The table below lists the mean nearest-neighbour distance, minimum direct gap and ionisation energy of 11 films that contain tin. All values were calculated with LDA in CP2K.

<table>
<tr><th>crystal</th><th>crystal structure</th><th>film</th><th>mean nearest-neighbour distance (Å)</th><th>minimum direct gap (eV)</th><th>ionisation energy (eV)</th></tr>
<tr><td>Sn2PbSe3(001)</td><td>–</td><td>9 Å, Sn at the surface</td><td>2.872</td><td>0.296</td><td>4.6</td></tr>
<tr><td>SnPb4Se5(010)</td><td>R-3m</td><td>8.6 Å</td><td>2.790</td><td>0.745</td><td>4.7</td></tr>
<tr><td>PbSnS2(110)</td><td>P4/mmm</td><td>5.9 Å</td><td>2.559</td><td>1.327</td><td>4.6</td></tr>
<tr><td>GeSnTeS(11-20)</td><td>R3m</td><td>4.2 Å</td><td>2.546</td><td>1.270</td><td>5.0</td></tr>
<tr><td>CdSnAs2(11-20)</td><td>R-3m</td><td>4.0 Å</td><td>2.510</td><td>1.409</td><td>5.2</td></tr>
<tr><td>Mg2ZnSnO4(110)</td><td>–</td><td>8 Å, Sn at the surface</td><td>2.094</td><td>2.614</td><td>4.8</td></tr>
<tr><td>SnO2(001)</td><td>Fd-3m</td><td>11.2 Å</td><td>2.056</td><td>1.119</td><td>6.7</td></tr>
<tr><td>CaSnO3(10-11)</td><td>R-3</td><td>9.1 Å</td><td>2.036</td><td>2.305</td><td>5.2</td></tr>
<tr><td>TiSnO4(010)</td><td>Cmmm</td><td>6.7 Å</td><td>1.921</td><td>2.445</td><td>7.8</td></tr>
<tr><td>SnSiO4(010)</td><td>Cmmm</td><td>16.1 Å</td><td>1.828</td><td>1.745</td><td>7.6</td></tr>
<tr><td>Ge2SnN4(010)</td><td>P2_1/m</td><td>4.8 Å</td><td>1.801</td><td>0.214</td><td>6.2</td></tr>
</table>

The largest mean nearest-neighbour distance in this set belongs to Sn2PbSe3(001) (2.872 Å) and the smallest to Ge2SnN4(010) (1.801 Å). The ionisation energy and the mean nearest-neighbour distance move mostly in opposite directions: a higher ionisation energy usually goes with a smaller mean nearest-neighbour distance. TiSnO4(010) and Ge2SnN4(010) go against this tendency: TiSnO4(010) has the higher ionisation energy (7.8 eV against 6.2 eV), yet its mean nearest-neighbour distance is larger, 1.921 Å against 1.801 Å.